## Computed band gap and electron affinity for films with (110) faces

We calculated the band gap and electron affinity of 8 films with (110) faces with HSE06+D3(BJ), running the calculations in VASP 6.6.1. The table gathers the results. The structures used here were relaxed beforehand with PBEsol, another method.

| crystal | crystal structure | film | band gap (eV) | electron affinity (eV) |
|---|---|---|---|---|
| InAs(110) | zinc blende | 10.8 Å | 1.329 | 3.9 |
| ZnS(110) | zinc blende | 9.5 Å | 3.663 | 3.1 |
| LiCl(110) | rock salt | 3.6 Å | 6.456 | 1.5 |
| SnC(110) | zinc blende | 3.6 Å, H-capped | 3.962 | 1.6 |
| CdGeAs2(110) | I-42d | 6.3 Å | 0.860 | 4.6 |
| SiC(110) | zinc blende | 6.2 Å, H-capped | 3.441 | 2.4 |
| GaCuSe2(110) | I-42d | 7.9 Å | 2.185 | 3.6 |
| InSb(110) | zinc blende | 6.9 Å | 0.663 | 4.3 |

In this table, band gap and electron affinity tend to pull against each other, with a larger band gap in most cases pairing with a smaller electron affinity. The trend breaks for ZnS(110) and SiC(110): ZnS(110) has a larger band gap (3.663 eV, against 3.441 eV for SiC(110)), but the electron affinity of ZnS(110) is larger, at 3.1 eV against 2.4 eV.